# A table of minimum direct gap and mean nearest-neighbour distance for films that contain arsenic

Here are 11 films that contain arsenic, each with its minimum direct gap and mean nearest-neighbour distance as calculated with PBE in the unnamed plane-wave code.

| crystal | crystal structure | film | minimum direct gap (eV) | mean nearest-neighbour distance (Å) |
|---|---|---|---|---|
| GaInAs2(11-20) | P3m1 | 4.2 Å | 1.758 | 2.481 |
| Al2AsP(11-20) | R3m | 7.9 Å | 1.503 | 2.388 |
| Al6SbAs3P2(010) | Cm | 18.2 Å | 1.427 | 2.425 |
| In5As4N(11-20) | R3m | 4.2 Å | 1.407 | 2.465 |
| AlGaInAs3(010) | Imm2 | 4.2 Å | 1.347 | 2.463 |
| Al2BiAs(11-20) | P3m1 | 8.6 Å | 1.190 | 2.535 |
| In3AsP2(11-20) | P3m1 | 6.4 Å | 0.940 | 2.580 |
| Ga5InAs3P3(10-10) | P31m | 18.1 Å | 0.928 | 2.417 |
| K2NaAlAs2(010) | Ibam | 7.6 Å | 0.916 | 2.872 |
| CaLiAs(10-10) | P-62m | 12.4 Å | 0.830 | 2.780 |
| In2AsP(110) | I-42d | 12.9 Å | 0.731 | 2.590 |

On the whole, the mean nearest-neighbour distance drops as the minimum direct gap rises, though not in every case. GaInAs2(11-20) and Ga5InAs3P3(10-10) run the other way. The minimum direct gap of GaInAs2(11-20), at 1.758 eV, is larger than the 0.928 eV of Ga5InAs3P3(10-10), yet the mean nearest-neighbour distance of GaInAs2(11-20) is larger, at 2.481 Å against 2.417 Å.